**Table of distance to the site's neighbours and density of states near the Fermi level for oxygen-doped crystals**

All values of distance to the site's neighbours and density of states near the Fermi level in this table come from PBEsol calculations performed with the unnamed plane-wave code on 6 oxygen-doped crystals.

| crystal | crystal structure | defect | mean distance to neighbours (Å) | DOS within 0.4 eV of the Fermi level (states/eV per atom) |
|---|---|---|---|---|
| Hf3Ta3BC5 | Cm | O-doped, cell of 36 atoms | 2.3351 | 0.3 |
| HfTa2C3 | I4/mmm | O-doped, cell of 30 atoms | 2.3240 | 0.3 |
| HfTi4N5 | R-3m | O-doped, cell of 40 atoms | 2.1936 | 0.4 |
| WP | WC type | O-doped, cell of 36 atoms | 2.4534 | 0.4 |
| TiWPC | R3m | O-doped, cell of 28 atoms | 2.5389 | 0.5 |
| Sc3InN | Pm-3m | O-doped, cell of 40 atoms | 2.2287 | 0.5 |

Here the density of states near the Fermi level and the distance to the site's neighbours appear to be largely unrelated. A mean distance to the site's neighbours of 2.2842 Å is found for the 3 entries that contain hafnium, while the remaining entries give 2.4070 Å.